# Calculated values: defect formation energy, maximum shift of a host atom and gap between filled and empty levels of point defects in crystals that contain aluminium

Calculations with HSE06, performed in the unnamed code, provide the defect formation energy, maximum shift of a host atom and gap between filled and empty levels of the 6 point defects in crystals that contain aluminium shown below.

| crystal | crystal structure | defect | defect formation energy (eV) | max. shift of a host atom (Å) | gap between filled and empty levels (eV) |
|---|---|---|---|---|---|
| Y3Sc2Al3O12 | Ia-3d | Y-on-Sc antisite, cell of 80 atoms | 0.746 | 0.114 | 6.1 |
| BaAl2Se2S2 | Cccm | Li interstitial, cell of 43 atoms | 0.946 | 0.118 | 0.6 |
| Al4CdP4Se | R3m | P vacancy (site 2 of 4), cell of 39 atoms | 4.492 | 0.327 | 0.0 |
| GaAlAs2 | I-42d | Ga-on-Al antisite, cell of 40 atoms | 0.320 | 0.003 | 2.0 |
| AlGa3In3Sb7 | R3m | H interstitial, cell of 43 atoms | 1.403 | 0.557 | 0.0 |
| AlGa6P4N3 | R3m | Al-on-Ga antisite (site 2 of 6), cell of 42 atoms | -0.409 | 0.009 | 0.0 |

A higher defect formation energy tends to go with a larger maximum shift of a host atom, although the relation is not strict. Against this tendency, the maximum shift of a host atom of the P vacancy in Al4CdP4Se is smaller than that of the H interstitial in AlGa3In3Sb7, 0.327 Å as opposed to 0.557 Å, even though the P vacancy in Al4CdP4Se has the higher defect formation energy of the two (4.492 eV as opposed to 1.403 eV).